# Crystals that contain silver: calculated elastic constant C13, longitudinal speed of sound, maximum zone-centre phonon frequency without LO shift and shear modulus

For 17 crystals that contain silver, the table reports the elastic constant C13, longitudinal speed of sound, maximum zone-centre phonon frequency without LO shift and shear modulus. All entries come from PET-OMat-S calculations that we run in UPET. These results say nothing about whether all the crystals can be made, and several of them are so far only hypothetical.

\begin{tabular}{lrrrrr}
\hline
crystal & structure & C13 (GPa) & longitudinal speed of sound (km/s) & max. phonon at Γ, no LO shift (cm⁻¹) & shear modulus (GPa) \\
\hline
Co2AgIr & P3m1 & 98.1 & 4.62 & 281.57 & 71 \\
InNi3AgBi & P3m1 & 72.6 & 3.64 & 186.81 & 25 \\
Al2NiAg & R3m & 69.3 & 5.06 & 344.57 & 39 \\
GaCoAgAu & P4mm & 107.7 & 3.57 & 218.86 & 28 \\
Ni2AgRh & P3m1 & 101.5 & 4.89 & 263.24 & 59 \\
Al2AgPdSn2 & P-6m2 & 46.9 & 3.45 & 264.07 & 11 \\
In3NiAg & P3m1 & 45.4 & 3.53 & 189.24 & 26 \\
BeAg2SnSe4 & I-4 & 42.2 & 3.67 & 445.57 & 17 \\
CoAgSn2 & P-3m1 & 52.4 & 3.69 & 200.29 & 26 \\
TiGa2Ag & I-4m2 & 71.8 & 4.03 & 226.84 & 20 \\
Ag3Rh & P-6m2 & 70.2 & 3.99 & 189.20 & 39 \\
CoCuAg & P3m1 & 78.0 & 4.49 & 231.65 & 44 \\
Ag2Au3Pd4Sn3 & P-3m1 & 84.1 & 3.17 & 146.06 & 12 \\
CoCu2Ag & P-6m2 & 82.9 & 4.53 & 250.68 & 42 \\
Ag2AuPd & P-6m2 & 82.0 & 3.54 & 178.54 & 31 \\
In8Ni2AgAu & P422 & 51.2 & 3.07 & 184.63 & 14 \\
CuAg & P3m1 & 76.2 & 3.95 & 220.74 & 30 \\
\hline
\end{tabular}

Co2AgIr has the highest shear modulus in the table (71 GPa), and Al2AgPdSn2 has the lowest shear modulus (11 GPa). A higher shear modulus mostly goes with a higher longitudinal speed of sound in this set. The trend does not hold for Ag2AuPd and TiGa2Ag. Although the shear modulus of Ag2AuPd is higher (31 GPa against 20 GPa), its longitudinal speed of sound is lower (3.54 km/s against 4.03 km/s). In3NiAg and BeAg2SnSe4 form another exception. In3NiAg has the higher shear modulus (26 GPa versus 17 GPa), yet its longitudinal speed of sound is lower (3.53 km/s versus 3.67 km/s).